Calculated bulk modulus, Young's modulus, longitudinal speed of sound and Poisson's ratio of crystals that contain aluminium

For 17 crystals that contain aluminium, we calculated the bulk modulus, Young's modulus, longitudinal speed of sound and Poisson's ratio with r2SCAN+rVV10, using VASP 6.6.1, and collect the results in the following table.

```
crystal,bulk modulus (GPa),Young's modulus (GPa),longitudinal speed of sound (km/s),Poisson's ratio
AlTlSe2 (I4/mcm),35.41,47,3.10,0.28
AlSb (zinc blende),57.33,81,4.87,0.26
AlGaBiP (Pmm2),63.44,89,4.48,0.27
AlGa2SbAs2 (P3m1),67.10,98,4.92,0.26
Al2In2SbP3 (Pm),69.86,91,5.32,0.28
Al3SbAs2 (I-4m2),70.64,99,5.59,0.27
Y6AlGaC2 (Fm-3m),85.20,167,6.17,0.17
Al3Ir (P-6m2),132.71,121,5.05,0.35
Al2Ru (antifluorite),138.32,122,6.15,0.35
YAlIn2N4 (P2/m),176.59,267,6.81,0.25
Al2Ru (I4/mmm),187.39,335,7.71,0.20
YAlGa2N4 (P2/m),189.37,280,7.42,0.25
YSc2AlN4 (P2/m),204.69,342,9.12,0.22
Sc2AlInN4 (Cmmm),216.01,368,8.75,0.22
AlRu (CsCl type),228.52,308,6.96,0.28
TiAlRu2 (Heusler),231.59,270,6.66,0.31
AlRu2Mo (Heusler),268.28,266,6.45,0.33
```

Looking down the table, one sees that the Young's modulus mostly follows the bulk modulus: crystals with a higher bulk modulus usually have a higher Young's modulus. AlRu2Mo is an exception to this trend: its bulk modulus is higher than that of Al2Ru (I4/mmm) (268.28 GPa against 187.39 GPa), yet its Young's modulus is lower (266 GPa against 335 GPa). The tendency is broken again by TiAlRu2 and YSc2AlN4. For TiAlRu2 we find a higher bulk modulus than for YSc2AlN4, namely 231.59 GPa against 204.69 GPa, and yet a Young's modulus of 270 GPa, which is lower than the 342 GPa found for YSc2AlN4. Averaged over the 4 crystals that contain antimony, the bulk modulus is 66.23 GPa. For the others, the mean is 165.96 GPa.